# The band gap and lattice parameter a of crystals of space group R3m that contain molybdenum

Calculations with r2SCAN+rVV10 in the unnamed code yield the band gap and lattice parameter a for 8 crystals of space group R3m that contain molybdenum. These values make up the table. The mean atomic mass is not a result of the calculations. It follows directly from the formula.

```json
[
  {"crystal": "MoS2", "band gap (eV)": 1.025, "a (Å)": 3.18, "mean atomic mass (u)": 53.36},
  {"crystal": "MoSe2", "band gap (eV)": 1.002, "a (Å)": 3.31, "mean atomic mass (u)": 84.63},
  {"crystal": "MoSeS", "band gap (eV)": 0.944, "a (Å)": 3.24, "mean atomic mass (u)": 68.99},
  {"crystal": "MoTe2", "band gap (eV)": 0.915, "a (Å)": 3.55, "mean atomic mass (u)": 117.05},
  {"crystal": "MoTeS", "band gap (eV)": 0.600, "a (Å)": 3.36, "mean atomic mass (u)": 85.20},
  {"crystal": "Mo2TeSeS2", "band gap (eV)": 0.562, "a (Å)": 3.30, "mean atomic mass (u)": 77.10},
  {"crystal": "Ti3Co7Mo3", "band gap (eV)": 0.000, "a (Å)": 4.69, "mean atomic mass (u)": 64.92},
  {"crystal": "Ti3Cu7Mo3", "band gap (eV)": 0.000, "a (Å)": 4.78, "mean atomic mass (u)": 67.41}
]
```

The series MoS2 1.025 eV, MoSe2 1.002 eV, MoTe2 0.915 eV replaces one element by its heavier homologues. Each replacement lowers the band gap. Crystals with a larger lattice parameter a tend to have a smaller band gap.

Compare MoTe2 with Mo2TeSeS2. The lattice parameter a is 3.55 Å for MoTe2 and 3.30 Å for Mo2TeSeS2. The band gap, however, is 0.915 eV for MoTe2 and 0.562 eV for Mo2TeSeS2, so it is larger for MoTe2. MoSe2 and Mo2TeSeS2 match closely in lattice parameter a, at 3.31 Å and 3.30 Å respectively. Their band gaps, 1.002 eV and 0.562 eV, do not.